The table we put together listed the density, formation energy and mean nearest-neighbour distance of 6 crystals of space group Fmm2, all calculated with PBEsol in VASP 6.6.1.

```
crystal	density (g/cm³)	formation energy (eV/atom)	mean nearest-neighbour distance (Å)
Ag2AuSb3	9.9	0.13	2.8224
PtRh7	13.8	0.04	2.6755
Fe3Ni4Ir2	12.6	0.00	2.4743
ZnAu2GeSe2S2	7.0	-0.19	2.3620
Rb2Zr2Au2PN3	5.5	-0.55	2.2230
Si3Ge2C3	4.2	0.29	1.9856
```

There was a rough trend: a higher density tended to come with a larger mean nearest-neighbour distance. PtRh7 and Ag2AuSb3 were among the cases that broke the trend. With 13.8 g/cm³, PtRh7 had a density that was higher than the 9.9 g/cm³ of Ag2AuSb3, and still its mean nearest-neighbour distance of 2.6755 Å was smaller than the 2.8224 Å of Ag2AuSb3. PtRh7 stood out with the highest density of the set, 13.8 g/cm³, and Si3Ge2C3 with the lowest density, 4.2 g/cm³.